Band gaps for a set of crystals that contain sulfur

Below are the band gaps of 7 crystals that contain sulfur. The values are results of PBEsol calculations carried out with GPAW. Before the calculations, the structures were relaxed using r2SCAN. The column of mean atomic mass is derived from the formula of each crystal rather than calculated.

| crystal | structure | band gap (eV) | mean atomic mass (u) |
|---|---|---|---|
| MgS | P6_3mc | 3.222 | 28.18 |
| Ga2TeS2 | I4_1md | 2.060 | 66.23 |
| LiScS2 | P3m1 | 1.771 | 29.00 |
| MgCd2SeS2 | Imm2 | 1.415 | 65.37 |
| Pb10SeS9 | C2/m | 0.360 | 121.98 |
| Pb5Se3S2 | C2/m | 0.342 | 133.70 |
| SnPbSeS | P4/mmm | 0.000 | 109.24 |

For most crystals in the table, a larger band gap corresponds to a lower mean atomic mass. The trend is broken by Ga2TeS2 and LiScS2. With 2.060 eV, Ga2TeS2 has a larger band gap than LiScS2 with 1.771 eV, but the mean atomic mass of Ga2TeS2 (66.23 u) is higher than that of LiScS2 (29.00 u). The largest band gap in the table is that of MgS, 3.222 eV, and the smallest is that of SnPbSeS, 0.000 eV. For the 3 crystals that contain lead, the mean band gap is 0.234 eV. The rest have a mean of 2.117 eV.